Computed longitudinal speed of sound, Grüneisen parameter, heat capacity at 300 K and formation energy for crystals that contain tellurium

This table covers 7 crystals that contain tellurium. For each crystal it gives the longitudinal speed of sound, Grüneisen parameter, heat capacity at 300 K and formation energy. The values come from calculations with PBEsol in Quantum ESPRESSO.

```json
[
  {"crystal": "Cd2TeS (Cm)", "longitudinal speed of sound (km/s)": 3.52, "Grüneisen parameter at 300 K": 0.4, "isobaric heat capacity at 300 K (J/(K·mol of atoms))": 23.88, "formation energy (eV/atom)": -0.479},
  {"crystal": "NaLi3Te2 (Pn-3m)", "longitudinal speed of sound (km/s)": 3.62, "Grüneisen parameter at 300 K": 1.3, "isobaric heat capacity at 300 K (J/(K·mol of atoms))": 23.89, "formation energy (eV/atom)": -0.944},
  {"crystal": "MgCdTe2 (P-4m2)", "longitudinal speed of sound (km/s)": 3.40, "Grüneisen parameter at 300 K": 0.4, "isobaric heat capacity at 300 K (J/(K·mol of atoms))": 23.95, "formation energy (eV/atom)": -0.592},
  {"crystal": "MgCdTe2 (P3m1)", "longitudinal speed of sound (km/s)": 3.38, "Grüneisen parameter at 300 K": 0.4, "isobaric heat capacity at 300 K (J/(K·mol of atoms))": 23.95, "formation energy (eV/atom)": -0.591},
  {"crystal": "GeTe (R3m)", "longitudinal speed of sound (km/s)": 3.74, "Grüneisen parameter at 300 K": 1.2, "isobaric heat capacity at 300 K (J/(K·mol of atoms))": 24.73, "formation energy (eV/atom)": -0.097},
  {"crystal": "CsYTe2 (R-3m)", "longitudinal speed of sound (km/s)": 3.17, "Grüneisen parameter at 300 K": 1.3, "isobaric heat capacity at 300 K (J/(K·mol of atoms))": 24.95, "formation energy (eV/atom)": -1.404},
  {"crystal": "La4PTe3 (Pm-3m)", "longitudinal speed of sound (km/s)": 4.11, "Grüneisen parameter at 300 K": 1.9, "isobaric heat capacity at 300 K (J/(K·mol of atoms))": 25.09, "formation energy (eV/atom)": -1.552}
]
```

Crystals with a larger Grüneisen parameter mostly have a lower formation energy. Not every pair follows the trend. For GeTe, the Grüneisen parameter is 1.2 and the formation energy is -0.097 eV/atom. For MgCdTe2 (P-4m2), they are 0.4 and -0.592 eV/atom. So GeTe has the larger Grüneisen parameter but the higher formation energy. Averaged over the 3 crystals that contain cadmium, the formation energy is -0.554 eV/atom. Averaged over the others, it is -0.999 eV/atom.